## Computed electron affinity, ionisation energy and band gap across films with (111) faces

This page gives calculated electron affinity, ionisation energy and band gap for 7 films with (111) faces. The calculations were done in CP2K 2026.2 at the PBE+D3(BJ) level.

| crystal | crystal structure | film | electron affinity (eV) | ionisation energy (eV) | band gap (eV) |
|---|---|---|---|---|---|
| Ge3F(111) | – | 10 Å, H-capped, F at the surface | 6.99 | 7.25 | 0.3 |
| Ge3Cl(111) | – | 10 Å, H-capped, Cl at the surface | 5.63 | 5.95 | 0.3 |
| Ge3Br(111) | – | 10 Å, H-capped, Br at the surface | 5.27 | 5.46 | 0.2 |
| CeO2(111) | fluorite | 9.5 Å | 4.47 | 6.31 | 1.8 |
| Ge3H(111) | – | 10 Å, H-capped, H at the surface | 3.95 | 4.46 | 0.5 |
| Mg2Sn(111) | antifluorite | 3.9 Å | 3.44 | 3.76 | 0.3 |
| Rb2Se(111) | antifluorite | 4.6 Å | 1.27 | 2.86 | 1.6 |

- Of all crystals in the table, Ge3F(111) has the highest ionisation energy (7.25 eV) and Rb2Se(111) the lowest ionisation energy (2.86 eV).
- On the whole, the electron affinity and the ionisation energy go up together: a larger electron affinity tends to come with a higher ionisation energy.
- The trend breaks for Ge3Cl(111) and CeO2(111). Ge3Cl(111) has an electron affinity of 5.63 eV and CeO2(111) one of 4.47 eV, yet the ionisation energy is 5.95 eV for Ge3Cl(111) and 6.31 eV for CeO2(111), so lower for Ge3Cl(111).